We have now calculated the minimum direct gaps for 11 crystals of three elements, using PBEsol+SOC in VASP, and the results are collected in the table. All geometries come from an earlier relaxation with PBEsol. Unlike the other columns, the mean atomic mass comes straight from the formula rather than from the calculations.

| crystal | structure | minimum direct gap (eV) | mean atomic mass (u) |
|---|---|---|---|
| KMgF3 | cubic perovskite | 7.4 | 24.1 |
| MgGeN2 | P3m1 | 0.2 | 31.2 |
| Si3SnC4 | P3m1 | 2.5 | 31.4 |
| SrTiO3 | R3c | 2.1 | 36.7 |
| SrZrO3 | R3c | 3.8 | 45.4 |
| NbGaC2 | P6_3mc | 0.5 | 46.7 |
| KHgF3 | cubic perovskite | 2.9 | 59.3 |
| CrBiO3 | R3c | 1.0 | 61.8 |
| SrHfO3 | R-3c | 4.0 | 62.8 |
| SrHgO2 | R-3m | 2.8 | 80.1 |
| CsSnBr3 | cubic perovskite | 0.2 | 98.3 |

CrBiO3 and SrHfO3 have almost the same mean atomic mass (61.8 u and 62.8 u), but their minimum direct gap differs clearly, 1.0 eV against 4.0 eV. Put side by side, the mean atomic mass and minimum direct gap values show no clear pattern.